# Maximum zone-centre phonon frequency without LO shift, formation energy, mean nearest-neighbour distance and minimum optical phonon frequency across crystals of space group P3m1 that contain selenium

Table below has 8 crystals of space group P3m1 that contain selenium. Columns: maximum zone-centre phonon frequency without LO shift, formation energy, mean nearest-neighbour distance and minimum optical phonon frequency. All values calculated with PBE in Quantum ESPRESSO 7.5.

| crystal | max. phonon at Γ, no LO shift (cm⁻¹) | formation energy (eV/atom) | mean nearest-neighbour distance (Å) | min. optical phonon at Γ (cm⁻¹) |
|---|---|---|---|---|
| AgSbTeSe | 146 | −0.1044 | 2.953 | 42.23 |
| AuSbTeSe | 134 | 0.0050 | 2.919 | 29.90 |
| CuSbTeSe | 181 | −0.0423 | 2.643 | 14.01 |
| MgCdSe2 | 261 | −0.9315 | 2.623 | 44.68 |
| BaCd2SeC | 390 | −0.0661 | 2.600 | 67.82 |
| Mg3Se2S | 349 | −1.3015 | 2.527 | 49.08 |
| InCuSe2 | 212 | −0.3771 | 2.498 | 35.57 |
| ZnBeSe2 | 493 | −0.6988 | 2.307 | 73.02 |

Largest value of mean nearest-neighbour distance is for AgSbTeSe (2.953 Å). Smallest is for ZnBeSe2 (2.307 Å). Mean nearest-neighbour distance and maximum zone-centre phonon frequency without LO shift tend to move in opposite directions here. There are exceptions. One case that does not fit: BaCd2SeC against InCuSe2. The mean nearest-neighbour distance of BaCd2SeC is larger (2.600 Å against 2.498 Å). Its maximum zone-centre phonon frequency without LO shift is higher (390 cm⁻¹ against 212 cm⁻¹). Mean nearest-neighbour distance along one group of the periodic table: CuSbTeSe 2.643 Å, AgSbTeSe 2.953 Å, AuSbTeSe 2.919 Å. No steady direction.